## Longitudinal speed of sound and Poisson's ratio of crystals of three elements

These 6 crystals of three elements are listed with their longitudinal speed of sound and Poisson's ratio, which we calculated with PBEsol in the unnamed plane-wave code.

| crystal | structure | longitudinal speed of sound (km/s) | Poisson's ratio |
|---|---|---|---|
| NaSbSe2 | R-3m | 3.8 | 0.255 |
| In2FeS4 | spinel | 5.1 | 0.320 |
| Mg3ZnF8 | Immm | 6.7 | 0.302 |
| TiWO4 | Imm2 | 5.1 | 0.335 |
| HfCu2Se3 | C2/m | 3.5 | 0.298 |
| Zr3VC4 | Cmmm | 8.6 | 0.213 |

Plot Poisson's ratio against longitudinal speed of sound for this set and you get a scatter without an obvious trend. The highest longitudinal speed of sound belongs to Zr3VC4, at 8.6 km/s, and the lowest longitudinal speed of sound to HfCu2Se3, at 3.5 km/s.